The minimum direct gap, effective hole mass and volume per atom of 14 crystals that contain lead were calculated with r2SCAN in VASP, and the results are collected in the following table.

```
crystal       structure  minimum direct gap (eV)  hole mass (mₑ)  volume per atom (Å³)
Cs4GePb3Br12      Im-3m                    1.688           0.151                 39.88
PbS            P6_3/mmc                    1.728           0.295                 32.43
Zn4PbTe4Se          R3m                    1.018           0.345                 30.25
Cd2Pb6Se5S3          Pm                    0.883           0.300                 26.71
CdPb3S4            Pmmm                    0.512           0.121                 25.08
Zn5PbSe6           P3m1                    1.348           0.447                 24.87
Si9Pb               I-4                    1.301           0.209                 21.58
BaPbO2           P4/mmm                    0.936           0.212                 19.56
Nb2Pb3O8             C2                    3.896           1.197                 16.23
Ta2Pb3O8             C2                    3.620           1.317                 15.35
ZrSnPb2O6            Pm                    3.140           0.925                 14.27
HfSi3PbO9         P-6c2                    4.242           1.152                 13.65
MgWPb2O6          Fm-3m                    3.021           0.489                 12.68
TiAl2PbO6        P4/mmm                    1.129           0.410                  9.97
```

- The minimum direct gap ranges from 0.512 eV for CdPb3S4 up to 4.242 eV for HfSi3PbO9.
- There is a general tendency for the effective hole mass to be larger in crystals whose minimum direct gap is larger, even if not every pair follows it.
- A case that runs against it is Cs4GePb3Br12, whose minimum direct gap of 1.688 eV exceeds the 1.018 eV of Zn4PbTe4Se, while its effective hole mass of 0.151 mₑ is smaller than the value for Zn4PbTe4Se, 0.345 mₑ.
- Likewise, PbS has a larger minimum direct gap than TiAl2PbO6 (1.728 eV versus 1.129 eV), but its effective hole mass is smaller, with 0.295 mₑ for PbS compared with 0.410 mₑ for TiAl2PbO6.
- Averaging the minimum direct gap over the 7 crystals that contain oxygen gives 2.855 eV, compared with 1.211 eV for the rest.